The defect formation energy and gap between filled and empty levels were calculated for 9 point defects in crystals that contain mercury. The method is PBE. The program is the unnamed code.

```
crystal        crystal structure                                                                   defect  defect formation energy (eV)  gap between filled and empty levels (eV)
CsHgF3                    P4/mmm  H interstitial, +2% biaxial strain in the (001) plane, cell of 31 atoms                         2.585                                     0.668
Cd5Hg2Te6Se                 Imm2                                      Cd-on-Hg antisite, cell of 28 atoms                        -0.608                                     0.149
Zn4Cd3HgSe8                  R3m                                        Cd interstitial, cell of 33 atoms                         1.442                                     0.148
SrCa3Hg2Sn2                P-4m2                        Sr-on-Ca antisite (site 2 of 3), cell of 32 atoms                        -0.012                                     0.135
Zn3Hg3Te2Se3S               P31m                                        Hg interstitial, cell of 37 atoms                         1.541                                     0.126
CdHg2Se3                    P3m1                       Hg-on-Se antisite (next to 4 Hg), cell of 24 atoms                         1.459                                     0.121
CdHgSeS                     P3m1                                             Cd vacancy, cell of 35 atoms                         3.083                                     0.000
ZnHg2TeS2                   Imm2                                      Te-on-Zn antisite, cell of 30 atoms                         2.757                                     0.000
CdHgS2                        Cm                               Hg vacancy (site 2 of 3), cell of 35 atoms                         2.638                                     0.000
```

The gap between filled and empty levels of the Cd-on-Hg antisite in Cd5Hg2Te6Se is 0.149 eV, that of the Cd interstitial in Zn4Cd3HgSe8 is 0.148 eV. These are almost equal. The defect formation energy, however, is -0.608 eV for the Cd-on-Hg antisite in Cd5Hg2Te6Se and 1.442 eV for the Cd interstitial in Zn4Cd3HgSe8. Crystals with a larger gap between filled and empty levels mostly have a lower defect formation energy. The tendency does not hold for the H interstitial in CsHgF3 and the Sr-on-Ca antisite in SrCa3Hg2Sn2. The gap between filled and empty levels of the H interstitial in CsHgF3 is larger (0.668 eV, against 0.135 eV for the Sr-on-Ca antisite in SrCa3Hg2Sn2). Its defect formation energy is higher (2.585 eV, against -0.012 eV). Defect energies here are for neutral defects. Atoms come from or go to the pure elements.